Table of formation energy and band gap for crystals of space group R-3m that contain chlorine

We computed the formation energy and band gap of 7 crystals of space group R-3m that contain chlorine at the PBEsol level in GPAW, and the table gathers the values. We include the mean atomic mass for reference. It is obtained from the formula, not computed.

| crystal | formation energy (eV/atom) | mean atomic mass (u) | band gap (eV) |
|---|---|---|---|
| K4BiAsCl12 | -1.3217 | 48 | 0.00 |
| AgAuCl2 | -0.1049 | 94 | 0.00 |
| CsMnCl3 | -1.5029 | 59 | 0.97 |
| Cs4MnAs2Cl12 | -1.4353 | 61 | 1.64 |
| BaHgCl2F2 | -1.9224 | 74 | 2.36 |
| BaZnCl2F2 | -2.0590 | 52 | 3.17 |
| BaCdCl2F2 | -2.1151 | 60 | 3.18 |

For BaZnCl2F2 3.17 eV, BaCdCl2F2 3.18 eV, BaHgCl2F2 2.36 eV, which differ only in one element taken further down the same group, the band gap follows no single direction. Crystals with a higher formation energy mostly show a smaller band gap, although not every pair need follow this. One departure concerns Cs4MnAs2Cl12 and CsMnCl3. With -1.4353 eV/atom, Cs4MnAs2Cl12 has a higher formation energy than CsMnCl3 with -1.5029 eV/atom, but its band gap is larger: 1.64 eV compared with 0.97 eV. Averaged over the 3 crystals that contain fluorine, the band gap is 2.90 eV. For the remaining crystals it is 0.65 eV.